## Crystals of three elements: formation energy, minimum direct gap and mean nearest-neighbour distance

The following table contains calculated values of formation energy, minimum direct gap and mean nearest-neighbour distance for 9 crystals of three elements. The calculations were carried out in the unnamed plane-wave code with r2SCAN.

| crystal | formation energy (eV/atom) | minimum direct gap (eV) | mean nearest-neighbour distance (Å) |
|---|---|---|---|
| Cs4TlCl5 (I4) | -2.029 | 4.70 | 3.2879 |
| Cd4HgTe5 (Imm2) | -0.490 | 0.77 | 2.8394 |
| LiIn5Se8 (F-43m) | -0.785 | 0.34 | 2.6261 |
| Cr2MoGe6 (C222) | 0.159 | 0.33 | 2.5691 |
| MgZnS2 (P3m1) | -1.315 | 3.05 | 2.3646 |
| W3MoS12 (P4) | -0.443 | 1.10 | 2.1890 |
| YAl2N3 (Immm) | -1.332 | 2.49 | 2.0654 |
| NaNbO3 (P4mm) | -2.720 | 3.07 | 2.0281 |
| ScPO4 (I4_1/amd) | -3.171 | 5.42 | 1.6410 |

A larger minimum direct gap mostly goes with a lower formation energy in this table, but not in every case. Not all crystals follow the trend, as W3MoS12 and LiIn5Se8 show. The minimum direct gap is larger for W3MoS12 (1.10 eV versus 0.34 eV), but the formation energy of W3MoS12, -0.443 eV/atom, is higher than that of LiIn5Se8, -0.785 eV/atom. The minimum direct gap ranges from 0.33 eV for Cr2MoGe6 to 5.42 eV for ScPO4. The minimum direct gap of MgZnS2 (3.05 eV) is close to that of NaNbO3 (3.07 eV). Their formation energy, however, differs clearly, with -1.315 eV/atom for MgZnS2 against -2.720 eV/atom for NaNbO3.